The table lists the mean nearest-neighbour distance and surface energy of 13 films with (110) faces that contain tantalum, calculated with MACE-MPA-0 in MACE 0.3.16.

| crystal | crystal structure | film | mean nearest-neighbour distance (Å) | surface energy (J/m²) |
|---|---|---|---|---|
| TaW(110) | CsCl type | 13.8 Å | 2.776 | 2.95 |
| Ta2N(110) | I4_1/amd | 4.6 Å | 2.050 | 2.33 |
| Ta(110) | bcc | 13.9 Å | 2.833 | 2.21 |
| TiTaNbC3(110) | I4mm | 8.8 Å | 2.141 | 1.90 |
| HfTaC2(110) | P4/mmm | 9.0 Å | 2.218 | 1.94 |
| TaCrO4(110) | I4_1md | 4.7 Å | 1.891 | 1.20 |
| Hf2Ta3C5(110) | I4/mmm | 9.1 Å | 2.188 | 1.93 |
| TaAlRu2(110) | P4/mmm | 4.4 Å | 2.604 | 2.22 |
| TaNb2CN2(110) | I4mm | 4.4 Å | 2.140 | 1.54 |
| TaMn2Al(110) | Heusler | 6.3 Å | 2.566 | 2.34 |
| ScTaO4(110) | P2/c | 11.0 Å | 1.926 | 1.33 |
| Ba2YTaO6(110) | Fm-3m | 11.9 Å | 2.173 | 1.26 |
| TaAl5Rh4(110) | P4/mmm | 6.2 Å | 2.566 | 1.89 |

Across the table, a larger mean nearest-neighbour distance and a higher surface energy generally occur together. Compared with Ta2N(110), TaAl5Rh4(110) has a larger mean nearest-neighbour distance (2.566 Å versus 2.050 Å) and yet a lower surface energy (1.89 J/m² versus 2.33 J/m²). The surface energy is highest for TaW(110), at 2.95 J/m², and lowest for TaCrO4(110), at 1.20 J/m².